## Crystals of three elements: minimum direct gaps

This log entry collects the minimum direct gaps of 15 crystals of three elements, calculated at the optB88-vdW level in VASP. Structures were relaxed beforehand with PBE. The mean atomic mass follows from the formula alone and is not an output of the runs.

| crystal | mean atomic mass (u) | minimum direct gap (eV) |
|---|---|---|
| LuAl3O6 (R3) | 35 | 5.12 |
| MgSiO3 (C2/m) | 20 | 4.84 |
| MgSiO3 (P2_1/c) | 20 | 4.72 |
| RbAlH4 (I-4m2) | 19 | 4.41 |
| ScAl3O6 (P-3m1) | 22 | 4.20 |
| MgZnO2 (Pmn2_1) | 30 | 1.88 |
| PbTiO3 (cubic perovskite) | 61 | 1.68 |
| RbBiSe2 (R-3m) | 113 | 1.41 |
| TaAsO4 (Cmmm) | 53 | 1.29 |
| HfSiC2 (P6_3mc) | 58 | 1.09 |
| BaSnO3 (cubic perovskite) | 61 | 0.93 |
| TaSbO5 (Cmcm) | 55 | 0.79 |
| HfSnTe4 (I-4) | 135 | 0.58 |
| Al7Sb3As4 (R3m) | 61 | 0.49 |
| GeSnSe2 (R3m) | 87 | 0.35 |

- LuAl3O6 has the largest minimum direct gap of the set, 5.12 eV, while the smallest minimum direct gap is that of GeSnSe2, 0.35 eV.
- Set side by side, minimum direct gap and mean atomic mass mostly run against each other, a larger minimum direct gap going with a lower mean atomic mass.
- Compared with TaSbO5, RbBiSe2 has a larger minimum direct gap, 1.41 eV against 0.79 eV, and nevertheless a higher mean atomic mass, 113 u against 55 u.